# Computed defect formation energy and density of states near the Fermi level in a set of cadmium vacancies

The following values of defect formation energy and density of states near the Fermi level were obtained by calculation for 8 cadmium vacancies. All calculations used PBE as implemented in Quantum ESPRESSO.

\begin{tabular}{lrrrr}
\hline
crystal & crystal structure & defect & defect formation energy (eV) & DOS within 0.4 eV of the Fermi level (states/eV per atom) \\
\hline
Ti2Cd & I4/mmm & Cd vacancy, cell of 26 atoms & 1.24 & 0.84 \\
CdFeO2 & R-3m & Cd vacancy, cell of 27 atoms & -1.31 & 0.46 \\
Mg5Cd & C2/m & Cd vacancy, cell of 35 atoms & 0.82 & 0.40 \\
BaAlCdSi2 & P3m1 & Cd vacancy, cell of 29 atoms & 0.18 & 0.35 \\
Li4In2CdPd & R3m & Cd vacancy, cell of 31 atoms & 0.94 & 0.35 \\
NaCd3 & Fm-3m & Cd vacancy (next to 8 Cd), cell of 31 atoms & 0.88 & 0.34 \\
Zn5Cd & P-6m2 & Cd vacancy, cell of 23 atoms & -0.23 & 0.29 \\
BaCd2Sb2 & P-3m1 & Cd vacancy, cell of 29 atoms & 1.65 & 0.28 \\
\hline
\end{tabular}

No clear connection between the defect formation energy and the density of states near the Fermi level is apparent in these data. The defect formation energy ranges from -1.31 eV for the Cd vacancy in CdFeO2 to 1.65 eV for the Cd vacancy in BaCd2Sb2.